## Calculated band gap and formation energy for crystals of space group Fd-3m

Below are 15 crystals of space group Fd-3m. Their band gap and formation energy come from PBEsol calculations carried out in ABINIT.

```
crystal  band gap (eV)  formation energy (eV/atom)
AuPt              0.00                      0.0269
CsOs2O6           0.00                     −1.3193
LiAl              0.00                     −0.1742
Ti2Ge             0.00                     −0.0959
MgZnSe2           0.30                     −0.8091
TiO2              3.35                     −3.0367
CsRe2O6           0.00                     −1.7455
Y2Hf2O7           3.16                     −3.6355
Ti2C              0.00                     −0.7335
Ti2Si             0.00                     −0.1206
Zr2C              0.00                     −0.7150
WMo               0.00                     −0.0062
Zr3N4             0.50                     −1.6646
Si3N4             3.31                     −1.1932
Y2Ti2O7           2.90                     −3.4449
```

The highest formation energy belongs to AuPt, at 0.0269 eV/atom. The lowest belongs to Y2Hf2O7, at −3.6355 eV/atom. A larger band gap tends to go with a lower formation energy in this table. For MgZnSe2 and CsRe2O6, the band gap is 0.30 eV and 0.00 eV, and the formation energy is −0.8091 eV/atom and −1.7455 eV/atom. Here the crystal with the larger band gap has the higher formation energy, against the tendency. TiO2 and Y2Hf2O7 also do not follow the rule. Judged by band gap, TiO2 ranks above Y2Hf2O7 (3.35 eV against 3.16 eV), whereas its formation energy is higher than that of Y2Hf2O7, at −3.0367 eV/atom compared with −3.6355 eV/atom. Replacing one element by the next one down its group raises the formation energy each time: Ti2C −0.7335 eV/atom, Ti2Si −0.1206 eV/atom, Ti2Ge −0.0959 eV/atom. With band gaps of 3.35 eV and 3.31 eV, TiO2 and Si3N4 are almost equal in this respect. Their formation energies, −3.0367 eV/atom and −1.1932 eV/atom, are not.